Calculated distance to the site's neighbours, maximum gap near the Fermi level and change in volume per atom of 9 lead-doped crystals are given below. Method: PBEsol. Program: unnamed code.

| crystal | crystal structure | defect | mean distance to neighbours (Å) | max. gap near the Fermi level (eV) | change in volume (%) |
|---|---|---|---|---|---|
| AlGaIn4P6 | Cm | Pb-doped, cell of 48 atoms | 2.667 | 0.61 | 1.0 |
| ZnSnF6 | R-3 | Pb-doped, cell of 32 atoms | 2.084 | 2.76 | 1.0 |
| LiInTe2 | I-42d | Pb-doped, cell of 32 atoms | 3.089 | 0.74 | 4.2 |
| AlAgHg2S4 | I-42m | Pb-doped, cell of 40 atoms | 2.823 | 0.62 | 2.8 |
| GaCuO2 | Pna2_1 | Pb-doped, cell of 32 atoms | 2.581 | 0.48 | 3.6 |
| SrAl4O7 | C2/c | Pb-doped, cell of 48 atoms | 2.202 | 2.47 | 2.7 |
| CdSiP2 | I-42d | Pb-doped, cell of 40 atoms | 2.780 | 0.61 | 1.5 |
| CaSnO3 | R-3 | Pb-doped, cell of 40 atoms | 2.191 | 2.60 | 1.0 |
| ZnTe | wurtzite | Pb-doped, cell of 36 atoms | 3.029 | 0.78 | 3.0 |

Distance to the site's neighbours and change in volume per atom tend to rise together: where distance to the site's neighbours is larger, change in volume per atom is mostly larger. Pb-doped AlGaIn4P6 and Pb-doped SrAl4O7 depart from this. The distance to the site's neighbours of Pb-doped AlGaIn4P6 is larger (2.667 Å against 2.202 Å), but its change in volume per atom is smaller (1.0 % against 2.7 %). Mean distance to the site's neighbours: 2.325 Å for the 3 crystals that contain oxygen, 2.745 Å for the rest. Pb-doped LiInTe2 has the largest distance to the site's neighbours in the table (3.089 Å), Pb-doped ZnSnF6 the smallest (2.084 Å).